Calculated volume per atom and elastic constant C44 of crystals that contain tin

The table below lists the volume per atom and elastic constant C44 of 9 crystals that contain tin, all of which were calculated with vdW-DF-cx in SIESTA 5.4.2.

\begin{tabular}{lrrr}
\hline
crystal & structure & volume per atom (Å³) & C44 (GPa) \\
\hline
CsSnBr3 & cubic perovskite & 39.8 & 5.10 \\
CsSnCl3 & cubic perovskite & 34.8 & 6.06 \\
SnS2 & R-3m & 23.3 & 12.31 \\
GeSnPb2 & P-4m2 & 35.9 & 19.63 \\
Li2SnPb & P4/mmm & 21.4 & 20.24 \\
GeSn & zinc blende & 29.6 & 37.85 \\
KLaSn2O6 & P4/mmm & 13.8 & 69.08 \\
LiMgPtSn & F-43m & 17.1 & 69.85 \\
Sn3N4 & Fd-3m & 13.8 & 121.12 \\
\hline
\end{tabular}

As a rule, though not without exceptions, the crystals with a higher elastic constant C44 are those with a smaller volume per atom. An exception to the trend appears when GeSnPb2 is compared with CsSnCl3. The elastic constant C44 of GeSnPb2, 19.63 GPa, is higher than that of CsSnCl3, 6.06 GPa, and still its volume per atom is larger, 35.9 Å³ against 34.8 Å³. Within the table, Sn3N4 has the highest elastic constant C44, at 121.12 GPa, while CsSnBr3 has the lowest, at 5.10 GPa.